The table below lists the effective hole mass, lattice parameter c and lattice parameter b of 7 crystals of space group Imm2 that contain oxygen. All values were calculated with r2SCAN in GPAW 26.7.0.

| crystal | hole mass (mₑ) | c (Å) | b (Å) |
|---|---|---|---|
| Si2SnPbO8 | 1.532 | 5.9848 | 6.510 |
| ZrSi2GeO8 | 1.624 | 5.8033 | 6.404 |
| Ti2SiGeO8 | 1.611 | 5.7990 | 6.302 |
| TiSi2GeO8 | 1.471 | 5.6261 | 6.198 |
| Si2GeSnO8 | 1.365 | 5.7329 | 6.308 |
| HfTiSn2O8 | 1.717 | 6.3156 | 6.709 |
| HfTi2SnO8 | 1.910 | 6.1761 | 6.680 |

The lattice parameter c and the effective hole mass mostly move in the same direction. A crystal with a larger lattice parameter c usually also has a larger effective hole mass. Comparing Si2SnPbO8 with ZrSi2GeO8 shows an exception. The lattice parameter c of Si2SnPbO8 is larger (5.9848 Å against 5.8033 Å), while its effective hole mass is smaller (1.532 mₑ against 1.624 mₑ). Of the crystals in the table, HfTi2SnO8 has the largest effective hole mass, at 1.910 mₑ, and Si2GeSnO8 has the smallest, at 1.365 mₑ.